Point defects in crystals that contain indium: change in volume per atom and distance to the site's neighbours

We report the change in volume per atom and distance to the site's neighbours of 16 point defects in crystals that contain indium, calculated at the PBEsol level with GPAW.

\begin{tabular}{lrrrr}
\hline
crystal & crystal structure & defect & change in volume (\%) & mean distance to neighbours (Å) \\
\hline
GaIn7Sb8 & P-4m2 & 12.5\% Ge & -2.6 & 2.61 \\
AlInAs2 & P-4m2 & 25\% Cd, +2.4\% biaxial strain in the (001) plane & -0.1 & 2.61 \\
Ga3InP4 & P-43m & 25\% Si & 2.0 & 2.45 \\
Ga3InSbAs3 & Cm & 16.7\% C & -7.3 & 2.11 \\
Al2Ga2InAs5 & R3m & Si-doped, cell of 30 atoms & 0.0 & 2.42 \\
AlIn5N6 & P3m1 & 20\% Sn & 1.3 & 2.13 \\
In4SbAs3 & P-42m & 8.33\% Se, +3\% biaxial strain in the (001) plane & 0.6 & 2.78 \\
In2Pt8As & P4/mmm & 6.25\% Ag & 0.4 & 2.84 \\
AlInAsP & Pmm2 & 12.5\% Pb & 1.4 & 2.72 \\
Ga4In2SbAs5 & P3m1 & 20\% Si & -1.2 & 2.45 \\
ScAl2InO6 & P-3m1 & Cl-doped, cell of 40 atoms & 4.1 & 2.24 \\
In3SbAs2 & Cm & Cd-doped, cell of 24 atoms & -0.5 & 2.65 \\
InP & wurtzite & 25\% Ge & 2.7 & 2.66 \\
Al3In2AsP4 & Imm2 & 25\% Si & 2.0 & 2.56 \\
AlGaInAs3 & P3m1 & 25\% Zn & -0.4 & 2.47 \\
SrInAs & P3m1 & 11.1\% Na & -1.1 & 3.06 \\
\hline
\end{tabular}

With 4.1 %, the change in volume per atom of Cl-doped ScAl2InO6 is the largest in the set. At the other end, Ga3InSbAs3 with 16.7% C has -7.3 %. We see no systematic dependence of distance to the site's neighbours on change in volume per atom here. Among the 5 crystals that contain antimony, the mean change in volume per atom is -2.2 %. For all others it is 1.1 %.